Distance to the site's neighbours and change in volume per atom of point defects in crystals that contain zinc

The table below lists the distance to the site's neighbours and change in volume per atom of 6 point defects in crystals that contain zinc, all calculated with HISS in the unnamed code.

\begin{tabular}{lrrrr}
\hline
crystal & crystal structure & defect & mean distance to neighbours (Å) & change in volume (\%) \\
\hline
Zn2Sn2Sb3As & C2 & Si-doped, cell of 32 atoms & 2.5536 & -1.71 \\
Cu2ZnSnSe4 & I-4 & Co-doped, cell of 32 atoms & 2.4578 & 1.13 \\
TiZnO3 & R-3 & Hg-doped, cell of 40 atoms & 2.3076 & 2.29 \\
Cu2ZnSnS4 & I-42m & Se-doped, cell of 32 atoms & 2.6432 & 2.36 \\
ZnTe & wurtzite & Pb-doped, cell of 36 atoms & 3.0375 & 3.01 \\
ZnS & P6\_3mc & 6.25\% Sn & 2.6812 & 3.34 \\
\hline
\end{tabular}

Pb-doped ZnTe gave the largest distance to the site's neighbours of all the crystals listed (3.0375 Å), and Hg-doped TiZnO3 gave the smallest distance to the site's neighbours (2.3076 Å). Across the table, the change in volume per atom was generally larger for crystals whose distance to the site's neighbours was larger. Comparing Si-doped Zn2Sn2Sb3As with Hg-doped TiZnO3 went against the tendency: the distance to the site's neighbours of Si-doped Zn2Sn2Sb3As was larger (2.5536 Å against 2.3076 Å), yet its change in volume per atom was smaller (−1.71 % against 2.29 %).